## Point defects in crystals that contain selenium and their defect formation energy and gap between filled and empty levels

CP2K 2026.2 was used with LDA for all entries. The table holds defect formation energy and gap between filled and empty levels. It covers 13 point defects in crystals that contain selenium.

| crystal | crystal structure | defect | defect formation energy (eV) | gap between filled and empty levels (eV) |
|---|---|---|---|---|
| TiSnSe2S2 | P3m1 | S-on-Se antisite (next to 3 Ti), cell of 24 atoms | −0.40 | 0.000 |
| GeSb2Te2Se2 | R3m | Se-on-Sb antisite (next to 3 Sb and 3 Se), cell of 28 atoms | 0.08 | 0.000 |
| SnSe2 | CdI2 type | Se vacancy, cell of 26 atoms | 0.59 | 0.000 |
| TiSnSeS3 | P3m1 | Se vacancy, cell of 23 atoms | 1.10 | 0.000 |
| Bi4Se3 | R-3m | Bi vacancy (next to 3 Bi and 3 Se), cell of 27 atoms | 1.16 | 0.000 |
| BiSb3Se6 | – | Se vacancy (site 1 of 6), sheet, cell of 19 atoms | 1.39 | 0.345 |
| Sn2SeS3 | P3m1 | Se vacancy, cell of 23 atoms | 1.44 | 0.000 |
| Sb6Te7Se2 | C2/m | Sb interstitial, cell of 31 atoms | 1.78 | 0.000 |
| Sb4Se3S3 | Pm | Sb vacancy (next to 3 S and 3 Se), cell of 39 atoms | 2.43 | 0.000 |
| MoTeSe | Cm | Te vacancy (site 4 of 4), cell of 23 atoms | 2.83 | 0.000 |
| ZrSnSe2S2 | P3m1 | Sn vacancy, cell of 23 atoms | 2.87 | 0.370 |
| Zn3SeS2 | P3m1 | Se vacancy (site 1 of 2), cell of 35 atoms | 3.34 | 1.359 |
| Zn2SeS | P-4m2 | Se vacancy, cell of 31 atoms | 3.61 | 1.944 |

Compare the defect formation energy with the gap between filled and empty levels. Crystals with a higher defect formation energy mostly have a larger gap between filled and empty levels too. This is a tendency, not a rule. An exception is the Te vacancy in MoTeSe compared with the Se vacancy in BiSb3Se6. Its defect formation energy is higher: 2.83 eV versus 1.39 eV. Its gap between filled and empty levels is smaller: 0.000 eV versus 0.345 eV. The top value of the defect formation energy belongs to the Se vacancy in Zn2SeS: 3.61 eV. The bottom value belongs to the S-on-Se antisite in TiSnSe2S2: −0.40 eV.